Table of calculated ionisation energy, electron affinity and minimum direct gap for films that contain phosphorus

The table lists the calculated ionisation energy, electron affinity and minimum direct gap of 14 films that contain phosphorus. All values were obtained with PBE0@PBE in GPAW 26.7.0. All calculations were performed on structures previously relaxed with r2SCAN.

```
crystal           crystal structure    film  ionisation energy (eV)  electron affinity (eV)  minimum direct gap (eV)
Sr3P4(010)                     Fdd2  12.9 Å                   3.958                     1.7                    2.231
Ba2TlPCl2(11-20)              P-6m2   4.4 Å                   3.721                     1.9                    1.833
BaCd2P2(10-11)                P-3m1  10.3 Å                   4.354                     2.1                    2.219
Mg3P2(111)                    Pn-3m   7.0 Å                   4.989                     2.2                    2.792
NaSnP(11-20)                 P6_3mc   3.9 Å                   4.533                     2.5                    2.100
Mg4PBr5(10-10)                P-62m   6.8 Å                   6.751                     2.6                    4.352
BPS4(100)                       I-4  13.2 Å                   6.532                     2.7                    4.032
Ag3PS4(100)                  Pmn2_1   3.8 Å                   6.410                     2.9                    3.603
In2AsP(11-20)                  P3m1   4.2 Å                   6.197                     2.9                    3.251
Al2InP3(11-20)                 P3m1   4.0 Å                   6.688                     3.0                    3.740
Al2InBP4(11-20)                P3m1   7.5 Å                   6.029                     3.3                    2.759
AlIn2AsP2(010)                   Cm   8.2 Å                   6.040                     3.3                    2.833
HgP4(010)                    P2_1/c  13.0 Å                   5.543                     3.8                    1.737
Al4As3P(010)                     Cm   6.0 Å                   6.343                     3.9                    2.549
```

Where the ionisation energy is higher, the minimum direct gap is mostly larger too. Counter to this tendency, the minimum direct gap of HgP4(010) (1.737 eV) is smaller than that of Sr3P4(010) (2.231 eV), even though the ionisation energy of HgP4(010) is higher (5.543 eV vs 3.958 eV). A similar ionisation energy does not imply a similar minimum direct gap, as the comparison of Ag3PS4(100) (6.410 eV, 3.603 eV) with Al4As3P(010) (6.343 eV, 2.549 eV) shows.